## Densities of states near the Fermi level of crystals of space group Pmma

For 8 crystals of space group Pmma, the densities of states near the Fermi level given here were computed with r2SCAN, using VASP. Atomic positions and cells were taken from a prior relaxation with PBE. The mean atomic mass in the table is not a calculated result but follows directly from the chemical formula.

```json
[
  {"crystal": "HfNiSi2", "DOS within 0.2 eV of the Fermi level (states/eV per atom)": 0.387, "mean atomic mass (u)": 73},
  {"crystal": "TaNbC2", "DOS within 0.2 eV of the Fermi level (states/eV per atom)": 0.408, "mean atomic mass (u)": 74},
  {"crystal": "HfIrSi2", "DOS within 0.2 eV of the Fermi level (states/eV per atom)": 0.511, "mean atomic mass (u)": 107},
  {"crystal": "TiTaRu2", "DOS within 0.2 eV of the Fermi level (states/eV per atom)": 0.621, "mean atomic mass (u)": 108},
  {"crystal": "InPd2Sb", "DOS within 0.2 eV of the Fermi level (states/eV per atom)": 0.434, "mean atomic mass (u)": 112},
  {"crystal": "TiPt", "DOS within 0.2 eV of the Fermi level (states/eV per atom)": 0.871, "mean atomic mass (u)": 121},
  {"crystal": "IrMo", "DOS within 0.2 eV of the Fermi level (states/eV per atom)": 0.658, "mean atomic mass (u)": 144},
  {"crystal": "PtW", "DOS within 0.2 eV of the Fermi level (states/eV per atom)": 0.590, "mean atomic mass (u)": 189}
]
```

Sorting the table by density of states near the Fermi level shows the mean atomic mass changing in the same direction in most cases, if not in all. Among the crystals that break the pattern are TiPt and PtW, where a higher density of states near the Fermi level for TiPt (0.871 states/eV per atom against 0.590 states/eV per atom) goes with a lower mean atomic mass (121 u against 189 u). Of the crystals in the table, TiPt has the highest density of states near the Fermi level, at 0.871 states/eV per atom, and HfNiSi2 has the lowest, at 0.387 states/eV per atom.